# Arsenic-doped crystals and their change in volume per atom, distance to the site's neighbours and substitution energy

Calculations with UPET at the PET-MAD-S 1.6 level furnish the change in volume per atom, distance to the site's neighbours and substitution energy of the 10 arsenic-doped crystals collected in the following table.

| crystal | crystal structure | defect | change in volume (%) | mean distance to neighbours (Å) | substitution energy (eV) |
|---|---|---|---|---|---|
| PbSe | rock salt | As-doped, cell of 32 atoms | -0.3 | 3.012 | 1.30 |
| CdCu2GeTe4 | C2 | As-doped, +0.75% biaxial strain in the (110) plane, cell of 40 atoms | -0.7 | 2.462 | 0.75 |
| Ni3Pb2S2 | R-3m | As-doped, cell of 28 atoms | -1.5 | 2.712 | 0.67 |
| SiGe2Sn3 | P3m1 | As-doped, cell of 24 atoms | -1.0 | 2.623 | 0.41 |
| SiGe11 | Cm | As-doped, cell of 24 atoms | 0.8 | 2.512 | 0.41 |
| Si3Sn | R3 | As-doped, cell of 24 atoms | -1.7 | 2.541 | -0.01 |
| Si2GeSn | P3m1 | As-doped, cell of 32 atoms | 0.1 | 2.584 | -0.15 |
| BaIrGe | P4/nmm | As-doped, cell of 48 atoms | -0.3 | 2.463 | -0.19 |
| Si2Sn | P-3m1 | As-doped, cell of 24 atoms | 0.6 | 2.596 | -0.21 |
| La4BiSb | I4mm | As-doped, cell of 30 atoms | -1.2 | 3.298 | -0.24 |

No crystal in the table exceeds As-doped PbSe in substitution energy (1.30 eV), and none falls below As-doped La4BiSb (-0.24 eV). One looks in vain here for a systematic link between the change in volume per atom and the substitution energy.